**Silicon vacancies and their calculated defect formation energy and maximum shift of a host atom**

The table below lists the defect formation energy and maximum shift of a host atom of 9 silicon vacancies, calculated with PET-OMat-S in UPET 0.3.1.

| crystal | crystal structure | defect | defect formation energy (eV) | max. shift of a host atom (Å) |
|---|---|---|---|---|
| Co2PtSi6 | Immm | Si vacancy (9-fold site), cell of 35 atoms | 1.298 | 0.066 |
| HfTi3Si8 | Amm2 | Si vacancy (next to 2 Hf, 4 Si and 2 Ti), cell of 35 atoms | 1.385 | 0.089 |
| TiNbSi4 | F222 | Si vacancy (10-fold site), cell of 35 atoms | 2.123 | 0.099 |
| Ta2W2Si7Ge | Cm | Si vacancy (site 4 of 7), cell of 35 atoms | 2.256 | 0.119 |
| SiGe | zinc blende | Si vacancy, cell of 53 atoms | 2.631 | 0.220 |
| Si9Ge5 | R3m | Si vacancy (site 5 of 9), cell of 41 atoms | 2.656 | 0.261 |
| Si2Ge | P3m1 | Si vacancy (site 3 of 8), cell of 47 atoms | 3.191 | 0.496 |
| Si2GeC | P3m1 | Si vacancy (site 1 of 6), cell of 35 atoms | -1.551 | 0.538 |
| Si3Ge3Sn2 | Cm | Si vacancy (site 3 of 3), cell of 31 atoms | 1.656 | 1.028 |

Within this table, the defect formation energy and the maximum shift of a host atom show no clear relation to each other. Of the crystals in the table, the Si vacancy in Si2Ge has the highest defect formation energy (3.191 eV) and the Si vacancy in Si2GeC the lowest (-1.551 eV). Only neutral defects are treated, with energies defined relative to the pure elements as the source and sink of atoms.